Each row is one of 10 cadmium-doped crystals. The columns give the density of states near the Fermi level and distance to the site's neighbours. These were calculated in the unnamed plane-wave code with PBEsol.

```
crystal     crystal structure                      defect  DOS within 0.4 eV of the Fermi level (states/eV per atom)  mean distance to neighbours (Å)
Al8NiCuMo2             P4/mmm  Cd-doped, cell of 24 atoms                                                       0.23                           2.8561
Pt2Bi3Sb                  R-3  Cd-doped, cell of 24 atoms                                                       0.42                           2.8549
MnTe                NiAs type  Cd-doped, cell of 36 atoms                                                       0.43                           2.9713
GaPt5P                 P4/mmm  Cd-doped, cell of 28 atoms                                                       0.25                           2.8258
CuAu5Sn6                 C2/m  Cd-doped, cell of 36 atoms                                                       0.39                           2.8806
GaInTe2                  R-3m  Cd-doped, cell of 52 atoms                                                       0.39                           2.9989
In3Au2Sn                  R3m  Cd-doped, cell of 24 atoms                                                       0.34                           2.8516
GaAl3As4                P-3m1  Cd-doped, cell of 32 atoms                                                       0.34                           2.7403
TiAu                   P4/nmm  Cd-doped, cell of 32 atoms                                                       0.59                           2.9824
CaPd5                  P6/mmm  Cd-doped, cell of 36 atoms                                                       0.83                           3.2539
```

The largest value of the density of states near the Fermi level is 0.83 states/eV per atom, for Cd-doped CaPd5. The smallest is 0.23 states/eV per atom, for Cd-doped Al8NiCuMo2. The density of states near the Fermi level and the distance to the site's neighbours tend to rise together. A higher density of states near the Fermi level mostly goes with a larger distance to the site's neighbours. Compare Cd-doped GaAl3As4 and Cd-doped Al8NiCuMo2. Cd-doped GaAl3As4 has a higher density of states near the Fermi level, 0.34 states/eV per atom against 0.23 states/eV per atom. Yet its distance to the site's neighbours is smaller, 2.7403 Å against 2.8561 Å.